### Minimum direct gaps for a set of crystals that contain aluminium

Using GPAW with HSE06@PBE, I obtained minimum direct gaps for 7 crystals that contain aluminium. These are listed in the table. I took the crystal structures from a previous relaxation with r2SCAN. The mean atomic mass is not a result of the calculations. It follows directly from the formula.

| crystal | structure | mean atomic mass (u) | minimum direct gap (eV) |
|---|---|---|---|
| AlInAsP | Pmn2_1 | 61.92 | 1.97 |
| AlIn3N4 | Pc | 53.43 | 1.41 |
| AlIn2BP4 | Cm | 48.92 | 0.89 |
| LaYAl2O6 | P2_1/c | 37.78 | 5.03 |
| CaHfAl2O6 | P4/mmm | 36.85 | 4.79 |
| AlAsO4 | I-4 | 27.65 | 6.55 |
| Al4CO4 | Cmc2_1 | 20.44 | 5.29 |

In most cases a larger minimum direct gap goes along with a lower mean atomic mass. This does not hold for AlInAsP and AlIn2BP4. Although AlInAsP has the larger minimum direct gap (1.97 eV against 0.89 eV), its mean atomic mass of 61.92 u is higher than that of AlIn2BP4, 48.92 u. The largest value of minimum direct gap in this set, 6.55 eV, is that of AlAsO4. The smallest, 0.89 eV, is that of AlIn2BP4.